### Distance to the site's neighbours and gap between filled and empty levels of selected point defects in crystals that contain nitrogen

We report the distance to the site's neighbours and gap between filled and empty levels of 9 point defects in crystals that contain nitrogen. All values were obtained from r2SCAN calculations performed with VASP 6.6.1.

```
crystal     crystal structure                      defect  mean distance to neighbours (Å)  gap between filled and empty levels (eV)
Ge2SnN4                P2_1/m  Si-doped, cell of 28 atoms                           1.7558                                      1.76
Hf2SN2                  P-3m1  Ti-doped, cell of 30 atoms                           1.9976                                      1.00
Al4PN3                     Pm  Si-doped, cell of 32 atoms                           2.3117                                      0.55
Ti2N2O                     Cc                       25% C                           2.1443                                      0.46
Y2Sc2AlN5                  Cm                      25% Pb                           2.5364                                      0.19
GaIn2N3                  P3m1  Sn-doped, cell of 24 atoms                           2.0913                                      0.00
GaInN2                  I-42d  Cd-doped, cell of 32 atoms                           2.2056                                      0.00
SiGe3Sn2N8                 Pm  Al-doped, cell of 28 atoms                           1.8485                                      0.00
AlGaIn2N4                 I-4                      25% Cd                           2.2468                                      0.00
```

Separating the 3 crystals that contain indium from the rest gives mean gap between filled and empty levels values of 0.00 eV and 0.66 eV, respectively. Within this table, no clear relation between the gap between filled and empty levels and the distance to the site's neighbours is apparent.